The following table holds Fermi velocity and formation energy of 6 crystals that contain tantalum, as computed with vdW-DF-cx in VASP. We take the mean atomic mass from the formula, not from the calculations.

```
crystal           mean Fermi velocity (×10⁵ m/s)  formation energy (eV/atom)  mean atomic mass (u)
TaRu (CsCl type)                           3.135                       −0.25                 141.0
TaMo (CsCl type)                           7.969                       −0.19                 138.4
TaWN2 (P3m1)                               2.630                       −0.50                  98.2
TaMoN2 (Imm2)                              5.013                       −0.99                  76.2
TaCrN2 (Imm2)                              2.700                       −1.02                  65.2
TiTaN2 (Imm2)                              2.508                       −1.52                  64.2
```

The formation energy and the Fermi velocity tend to rise together here: a higher formation energy usually comes with a higher Fermi velocity. Compare TaRu with TaMoN2: the formation energy of TaRu is higher (−0.25 eV/atom against −0.99 eV/atom), and still its Fermi velocity is lower, at 3.135 ×10⁵ m/s against 5.013 ×10⁵ m/s.